### Density, density of states near the Fermi level, formation energy and lattice parameter a in crystals of space group I4/mmm that contain aluminium

Here are 8 crystals of space group I4/mmm that contain aluminium, each with its density, density of states near the Fermi level, formation energy and lattice parameter a as calculated by AM05. The calculations were run in VASP.

```json
[
  {"crystal": "Al3Ag", "density (g/cm³)": 4.786, "DOS within 0.2 eV of the Fermi level (states/eV per atom)": 0.3, "formation energy (eV/atom)": 0.016, "a (Å)": 4.025},
  {"crystal": "Al3Cu", "density (g/cm³)": 4.065, "DOS within 0.2 eV of the Fermi level (states/eV per atom)": 0.3, "formation energy (eV/atom)": -0.036, "a (Å)": 3.887},
  {"crystal": "TiAl3", "density (g/cm³)": 3.440, "DOS within 0.2 eV of the Fermi level (states/eV per atom)": 0.4, "formation energy (eV/atom)": -0.411, "a (Å)": 3.815},
  {"crystal": "AlAu2", "density (g/cm³)": 14.519, "DOS within 0.2 eV of the Fermi level (states/eV per atom)": 0.2, "formation energy (eV/atom)": -0.353, "a (Å)": 3.323},
  {"crystal": "Sc2AlC2", "density (g/cm³)": 3.483, "DOS within 0.2 eV of the Fermi level (states/eV per atom)": 0.5, "formation energy (eV/atom)": -0.402, "a (Å)": 3.284},
  {"crystal": "V2Al", "density (g/cm³)": 5.165, "DOS within 0.2 eV of the Fermi level (states/eV per atom)": 0.9, "formation energy (eV/atom)": -0.185, "a (Å)": 3.090},
  {"crystal": "AlRe2", "density (g/cm³)": 15.756, "DOS within 0.2 eV of the Fermi level (states/eV per atom)": 0.4, "formation energy (eV/atom)": -0.255, "a (Å)": 2.962},
  {"crystal": "Ti3Al4", "density (g/cm³)": 3.741, "DOS within 0.2 eV of the Fermi level (states/eV per atom)": 0.8, "formation energy (eV/atom)": -0.211, "a (Å)": 2.942}
]
```

The largest lattice parameter a belongs to Al3Ag (4.025 Å), while Ti3Al4 has the smallest (2.942 Å). On the whole, the density of states near the Fermi level and the lattice parameter a move in opposite directions: where the density of states near the Fermi level is higher, the lattice parameter a is usually smaller. Compare Al3Ag and AlAu2: the density of states near the Fermi level is higher for Al3Ag (0.3 states/eV per atom, against 0.2 states/eV per atom), while the lattice parameter a is larger (4.025 Å, against 3.323 Å).